Below, 15 point defects in crystals that contain cobalt are listed together with their distance to the site's neighbours and density of states near the Fermi level, which were obtained from r2SCAN calculations in the unnamed plane-wave code.

| crystal | crystal structure | defect | mean distance to neighbours (Å) | DOS within 0.4 eV of the Fermi level (states/eV per atom) |
|---|---|---|---|---|
| Co2Si | Pnma | Ni-doped, cell of 24 atoms | 2.51 | 0.606 |
| Co3NiSi8 | I4/mmm | Fe-doped, cell of 48 atoms | 2.30 | 0.294 |
| Al4CoNi3 | P4/mmm | Au-doped, cell of 64 atoms | 2.59 | 0.381 |
| CrCo2Si | Heusler | As-doped, cell of 32 atoms | 2.44 | 0.401 |
| CoNiPd2Ge4 | Pm | 25% Ga | 2.59 | 0.361 |
| Hf4Co7Ge6 | Im-3m | Zr-doped, cell of 34 atoms | 2.79 | 0.493 |
| BaCo2Ge2 | I4/mmm | 25% Zn | 2.49 | 0.584 |
| InCoCuSb | Pmn2_1 | 25% As | 2.49 | 0.542 |
| Co | fcc | 3.7% Hf | 2.58 | 0.754 |
| Al4CoAg | R-3m | Zn-doped, cell of 24 atoms | 2.58 | 0.435 |
| ScZr3Co8 | R3m | Lu-doped, cell of 48 atoms | 2.88 | 1.207 |
| CoSi2 | fluorite | 25% Cd | 2.52 | 0.567 |
| FeCo2Ge | Heusler | 12.5% Ni | 2.46 | 0.341 |
| Al2CoRu | Heusler | Zn-doped, cell of 32 atoms | 2.59 | 0.309 |
| Ti4Co7Ge6 | Im-3m | Si-doped, cell of 34 atoms | 2.30 | 0.728 |

The 4 crystals that contain silicon have a mean distance to the site's neighbours of 2.44 Å. For the others, the mean is 2.58 Å. The distance to the site's neighbours does not follow the density of states near the Fermi level in any clear way here.